**Films with (001) faces: calculated surface energy relative to the bulk and H2, electron affinity and band gap**

Listed below are surface energy relative to the bulk and H2, electron affinity and band gap for 7 films with (001) faces. None of the values is measured, since all come from PBE calculations in Quantum ESPRESSO.

| crystal | crystal structure | film | surface energy against bulk and H2 (J/m²) | electron affinity (eV) | band gap (eV) |
|---|---|---|---|---|---|
| Si2Ge(001) | C2/m | 3.8 Å, H-capped | 0.14 | 3.0 | 1.9 |
| Si(001) | diamond | 4.1 Å, H-capped | 0.47 | 3.4 | 2.3 |
| Si3Ge(001) | Cmcm | 7.8 Å, H-capped | 0.13 | 3.5 | 1.3 |
| Si4Ge(001) | C2/m | 8.3 Å, H-capped | 0.39 | 3.5 | 1.5 |
| Ge(001) | diamond | 13.0 Å, H-capped | 0.58 | 4.0 | 0.6 |
| SiGeSn2(001) | C2/m | 7.5 Å, H-capped | 0.67 | 4.1 | 0.7 |
| Sn(001) | diamond | 10.0 Å, H-capped | 0.65 | 4.5 | 0.4 |

Where the electron affinity is larger, the surface energy relative to the bulk and H2 is usually higher as well. A counterexample is found in Si3Ge(001) and Si(001). With 3.5 eV against 3.4 eV, Si3Ge(001) has the larger electron affinity. With 0.13 J/m² against 0.47 J/m², its surface energy relative to the bulk and H2 is still lower than that of Si(001). Across the table, the surface energy relative to the bulk and H2 is highest for SiGeSn2(001) and lowest for Si3Ge(001). The two values are 0.67 J/m² and 0.13 J/m².